### Calculated densities of states near the Fermi level of crystals of four elements

Below are 8 crystals of four elements with their densities of states near the Fermi level. The values come from PBE calculations in CP2K. Before these calculations, the structures were relaxed with PBE+D3(BJ). The mean atomic mass needs no calculation beyond the formula itself.

| crystal | structure | mean atomic mass (u) | DOS within 0.2 eV of the Fermi level (states/eV per atom) |
|---|---|---|---|
| ScTaSb2Cl2 | P2/m | 90.05 | 0.488 |
| TaFeP2Br2 | P-6m2 | 76.43 | 0.522 |
| NbPtSe2S2 | P2/m | 85.01 | 0.642 |
| LuTaSe2S2 | Pm | 96.33 | 0.131 |
| TaPtTe2Se2 | P2/m | 131.53 | 0.603 |
| BiSbAs2I2 | P-6m2 | 122.40 | 0.983 |
| TaSn2Se3S3 | P3m1 | 83.50 | 0.243 |
| TiPtSe3S | P3m1 | 85.32 | 0.294 |

The highest density of states near the Fermi level belongs to BiSbAs2I2 (0.983 states/eV per atom) and the lowest to LuTaSe2S2 (0.131 states/eV per atom). In this table the density of states near the Fermi level and the mean atomic mass show no clear relation.